**Density, formation energy and mean nearest-neighbour distance of crystals of space group P3m1**

The table below lists density, formation energy and mean nearest-neighbour distance for 9 crystals of space group P3m1. These are calculated values, obtained with SevenNet-l3i5 using SevenNet. The mean atomic mass in the table is not a calculated result. It follows directly from the formula. These calculations do not show which of the crystals can be made in practice, and some are known only on paper.

```
crystal      density (g/cm³)  mean atomic mass (u)  formation energy (eV/atom)  mean nearest-neighbour distance (Å)
LaY2ScO6                5.47                 45.77                       -3.40                                 2.27
SrGaSiH                 4.10                 46.61                       -0.41                                 2.12
Cu2SeS                  5.41                 59.53                       -0.14                                 2.30
LaGd2YO6                7.12                 63.83                       -3.44                                 2.35
AlCo2Ag2As              7.75                 72.58                       -0.05                                 2.46
CdHgO2                  8.04                 86.25                       -0.59                                 2.25
Ni3PtSiSn              10.46                 86.33                       -0.34                                 2.43
Mn2Zn2Te3Se             6.28                 87.80                       -0.19                                 2.79
MgZn2Te3                4.77                 89.64                       -0.61                                 2.70
```

Looking at the mean nearest-neighbour distance, the range runs from 2.12 Å for SrGaSiH up to 2.79 Å for Mn2Zn2Te3Se. If you compare mean atomic masses and mean nearest-neighbour distances, the crystals with the higher mean atomic masses mostly also have the larger mean nearest-neighbour distances. CdHgO2 goes against this. Its mean atomic mass is higher than that of Cu2SeS (86.25 u against 59.53 u), yet its mean nearest-neighbour distance is smaller (2.25 Å against 2.30 Å). A similar mean atomic mass does not mean a similar mean nearest-neighbour distance. CdHgO2 has 86.25 u and Mn2Zn2Te3Se has 87.80 u, yet the mean nearest-neighbour distances are 2.25 Å and 2.79 Å.